This table gives calculated values, not measured ones: the densities of states near the Fermi level of 8 crystals of three elements, obtained with r2SCAN+D4 in VASP 6.6.1. The crystal structures come from a prior relaxation with PBEsol. The calculations do not produce the mean atomic mass. It comes directly from the chemical formula.

| crystal | structure | mean atomic mass (u) | DOS within 0.2 eV of the Fermi level (states/eV per atom) |
|---|---|---|---|
| Cu5TeS4 | Cm | 57.36 | 0.7 |
| CsAuO2 | P6_3/mmc | 90.47 | 0.4 |
| Ag3Au3Sb2 | R3m | 144.75 | 0.4 |
| EuMg2Bi2 | P-3m1 | 123.71 | 0.3 |
| SrCu2Sb2 | P4/nmm | 91.65 | 0.3 |
| Al5CuAg4 | P-6m2 | 62.99 | 0.2 |
| MgCd3Te4 | Cmmm | 108.99 | 0.2 |
| Ga2AsN | R3m | 57.09 | 0.1 |

The density of states near the Fermi level does not follow the mean atomic mass in any clear way here. For Cu5TeS4 and Ga2AsN, the density of states near the Fermi level differs clearly (0.7 states/eV per atom and 0.1 states/eV per atom), although the mean atomic mass is nearly the same (57.36 u and 57.09 u).